# Crystals of space group P-4m2 and their calculated minimum direct gaps

Listed here are 10 crystals of space group P-4m2 together with their minimum direct gaps, which were computed with G0W0@PBE using ABINIT. Each structure entered these calculations after a prior relaxation with LDA. The mean atomic mass listed in the table is not a result of the calculations but follows directly from the chemical formula.

| crystal | mean atomic mass (u) | minimum direct gap (eV) |
|---|---|---|
| Ga2AsP | 61 | 1.91 |
| Al2AsP | 40 | 2.12 |
| LaNbO4 | 49 | 2.94 |
| YNbO4 | 41 | 3.16 |
| ScNbO4 | 34 | 3.28 |
| NbAlO4 | 31 | 3.55 |
| MgZnO2 | 30 | 3.87 |
| YTaO4 | 56 | 4.28 |
| ScTaO4 | 48 | 4.41 |
| ZrHfO4 | 56 | 5.91 |

Across these entries, the minimum direct gap does not follow the mean atomic mass in any recognizable way. The minimum direct gap decreases step by step along the series ScNbO4 3.28 eV, YNbO4 3.16 eV, LaNbO4 2.94 eV.